For 12 crystals that contain phosphorus, the table reports the refractive index at 193 nm, minimum direct gap, extinction coefficient at 589 nm and reflectance at 589 nm, computed at the PBEsol level in GPAW 26.7.0.

| crystal | refractive index at 193 nm | minimum direct gap (eV) | extinction coefficient at 589 nm | reflectance at 589 nm (%) |
|---|---|---|---|---|
| Ge2PN3 (P2_1) | 2.06 | 1.4 | 0.9 | 36.9 |
| CaMg2PN (P4/mmm) | 1.41 | 0.3 | 0.7 | 33.1 |
| ZnSnP2 (I-42d) | 1.25 | 0.8 | 1.4 | 43.8 |
| Sc2In2P3F3 (C2) | 1.42 | 0.4 | 1.3 | 35.6 |
| CdGeP2 (I-42d) | 1.37 | 0.8 | 1.6 | 43.9 |
| Al3B3SbP2N3 (P31m) | 2.72 | 0.5 | 0.1 | 29.8 |
| MgSiP2 (I-42d) | 1.45 | 1.1 | 0.0 | 32.7 |
| Si2PN3 (P2_1) | 2.37 | 2.3 | 0.0 | 27.7 |
| BeGeP2 (I-42d) | 1.42 | 1.1 | 0.1 | 36.2 |
| BP (zinc blende) | 2.58 | 3.4 | 0.0 | 28.9 |
| BaSrP2O6 (Cm) | 2.04 | 1.5 | 1.3 | 23.3 |
| MgPbP2 (I-42d) | 1.36 | 0.4 | 1.5 | 35.6 |

The extinction coefficient at 589 nm and the refractive index at 193 nm broadly move in opposite directions: where the extinction coefficient at 589 nm is higher, the refractive index at 193 nm is usually lower. One case that departs from this is Ge2PN3, whose extinction coefficient at 589 nm of 0.9 exceeds the 0.1 of BeGeP2, while its refractive index at 193 nm of 2.06 is higher than the 1.42 of BeGeP2. Another exception is found for Al3B3SbP2N3 and MgSiP2. Of the two, Al3B3SbP2N3 has the higher extinction coefficient at 589 nm, at 0.1 against 0.0, while its refractive index at 193 nm (2.72) is higher than that of MgSiP2 (1.45).